### Band gap and ionisation energy in a set of films that contain gallium

The band gap and ionisation energy shown below were not measured but calculated, with PBE in CP2K, for 12 films that contain gallium. The structures used here were not relaxed with the same method but had been relaxed beforehand with PBEsol.

```
crystal           crystal structure    film  band gap (eV)  ionisation energy (eV)
GaF3(10-10)                    R-3c   5.7 Å            3.8                     9.7
AlGaO3(100)                    C2/m  17.5 Å            3.2                     6.9
MgScGaO4(11-20)                 R3m   4.9 Å            3.1                     5.7
Al2GaAs3(11-20)                P3m1   4.0 Å            1.8                     5.6
NbGaO4(010)                    Cmmm  10.0 Å            1.7                     7.3
Ga2InAs2P(100)                 Imm2   4.0 Å            1.5                     5.1
ScAlGaN3(11-20)                P3m1   4.8 Å            1.4                     4.5
AlGaPN(11-20)                  P3m1   5.3 Å            1.1                     5.5
AlGaIn3As5(010)                  Cm   8.4 Å            1.0                     5.0
Al2GaInP4(11-20)                R3m   9.8 Å            1.0                     5.6
GaIn3As2P2(010)                  Cm  10.4 Å            1.0                     5.1
GaInN2(010)                  Pmc2_1  17.5 Å            0.5                     5.1
```

If we sort the table by band gap, GaF3(10-10) comes out on top with 3.8 eV, and GaInN2(010) sits at the bottom with 0.5 eV. As a rule of thumb for this table, a higher ionisation energy mostly comes with a larger band gap, even if not every pair of crystals follows it. The comparison of Al2GaInP4(11-20) with Ga2InAs2P(100) goes against the trend. Although Al2GaInP4(11-20) has the higher ionisation energy of the two, 5.6 eV rather than 5.1 eV, its band gap is smaller: 1.0 eV against 1.5 eV.